### Mean nearest-neighbour distance and electron affinity for a set of films with (11-20) faces

Each row gives one of 9 films with (11-20) faces. The columns hold the mean nearest-neighbour distance and electron affinity, as calculated with r2SCAN in VASP.

```
crystal              crystal structure    film  mean nearest-neighbour distance (Å)  electron affinity (eV)
AlGaIn3P5(11-20)                   R3m   6.1 Å                               2.4121                   4.667
Ca3SeS2(11-20)                   P-6m2  10.0 Å                               2.7564                   2.141
Al3BiSbAs(11-20)                  P3m1   8.6 Å                               2.5666                   3.987
SrZrPI(11-20)                      R3m   4.0 Å                               2.7309                   2.489
PbSbAsO6(11-20)                   P312  10.4 Å                               1.9014                   4.360
Ga2In3Sb2As3(11-20)                R3m   8.6 Å                               2.5795                   3.882
WSiC2(11-20)                       R3m   6.2 Å                               1.8738                   4.552
ZnCdHgTe3(11-20)                  P3m1   4.5 Å                               2.6722                   3.398
GaIn4As5(11-20)                    R3m   6.4 Å                               2.5752                   4.450
```

The electron affinity ranges from 2.141 eV for Ca3SeS2(11-20) to 4.667 eV for AlGaIn3P5(11-20). Sorting by electron affinity roughly sorts by mean nearest-neighbour distance in the opposite direction. The match is not exact.

AlGaIn3P5(11-20) and PbSbAsO6(11-20) do not fit the tendency. The electron affinity is 4.667 eV for AlGaIn3P5(11-20) and 4.360 eV for PbSbAsO6(11-20). The mean nearest-neighbour distance is 2.4121 Å for AlGaIn3P5(11-20) and 1.9014 Å for PbSbAsO6(11-20), so the mean nearest-neighbour distance of AlGaIn3P5(11-20) is larger. The 3 crystals that contain indium have a mean electron affinity of 4.333 eV. The others have a mean of 3.488 eV.